The table below lists the defect formation energy, maximum shift of a host atom and density of states near the Fermi level of 7 point defects in crystals that contain carbon, all calculated with r2SCAN in GPAW 26.7.0.

| crystal | crystal structure | defect | defect formation energy (eV) | max. shift of a host atom (Å) | DOS within 0.4 eV of the Fermi level (states/eV per atom) |
|---|---|---|---|---|---|
| Ta2VC3 | I4/mmm | Ta vacancy, cell of 29 atoms | 4.518 | 0.18 | 0.353 |
| Si6GeC5 | Pmm2 | Ge-on-C antisite (site 3 of 3), cell of 48 atoms | 3.236 | 0.29 | 0.072 |
| Ge3C | R3m | C-on-Ge antisite (next to 3 C), cell of 28 atoms | 2.605 | 0.45 | 0.175 |
| Nb2AsC | P6_3/mmc | As-on-C antisite, cell of 32 atoms | 2.189 | 0.23 | 0.345 |
| Ge7C | P-43m | Ge vacancy (next to 4 Ge), cell of 31 atoms | 1.993 | 0.40 | 0.233 |
| Si2Ge3C | P3m1 | C-on-Si antisite (site 1 of 2), cell of 24 atoms | 1.210 | 0.28 | 0.094 |
| Ge5C | P3m1 | He interstitial, cell of 25 atoms | 0.899 | 0.07 | 0.085 |

The defect formation energy does not follow the maximum shift of a host atom in any clear way in this set. The C-on-Ge antisite in Ge3C has the largest maximum shift of a host atom in the table at 0.45 Å, while the He interstitial in Ge5C has the smallest at 0.07 Å.

All defects here are neutral, with energies given for atoms exchanged with the pure elements.